### Calculated values of mean nearest-neighbour distance, density of states near the Fermi level and surface energy, films with (10-10) faces

This table collects calculated mean nearest-neighbour distance, density of states near the Fermi level and surface energy for 11 films with (10-10) faces. The calculations used LDA and were carried out in CP2K.

| crystal | crystal structure | film | mean nearest-neighbour distance (Å) | DOS within 0.2 eV of the Fermi level (states/eV per atom) | surface energy (J/m²) |
|---|---|---|---|---|---|
| RbC8(10-10) | P6/mmm | 17.2 Å | 1.59 | 0.430 | 3.1 |
| SiC(10-10) | NiAs type | 4.9 Å | 1.94 | 0.169 | 3.2 |
| VMoN2(10-10) | P-3m1 | 9.7 Å | 2.01 | 0.493 | 2.7 |
| ZrN(10-10) | NiAs type | 11.0 Å | 2.22 | 0.389 | 2.6 |
| Ni3Sn(10-10) | P6_3/mmc | 9.1 Å | 2.44 | 1.012 | 1.7 |
| NiCuSb2(10-10) | P-3m1 | 7.0 Å | 2.48 | 0.599 | 0.9 |
| CoSn(10-10) | P6/mmm | 6.0 Å | 2.49 | 1.045 | 1.8 |
| NiSb(10-10) | NiAs type | 10.2 Å | 2.50 | 0.629 | 1.1 |
| NiTe2(10-10) | CdI2 type | 10.0 Å | 2.50 | 0.562 | 0.7 |
| Zr(10-10) | hcp | 11.0 Å | 3.07 | 1.382 | 1.9 |
| Y(10-10) | hcp | 9.3 Å | 3.37 | 1.925 | 1.2 |

Y(10-10) shows the largest mean nearest-neighbour distance in the table (3.37 Å). The smallest mean nearest-neighbour distance belongs to RbC8(10-10) (1.59 Å). Ranked by density of states near the Fermi level, the crystals largely follow the same ranking in mean nearest-neighbour distance, but the match is not exact. One exception is Ni3Sn(10-10) compared with NiTe2(10-10). Its density of states near the Fermi level of 1.012 states/eV per atom exceeds the 0.562 states/eV per atom of NiTe2(10-10), while its mean nearest-neighbour distance of 2.44 Å is smaller than the 2.50 Å of NiTe2(10-10).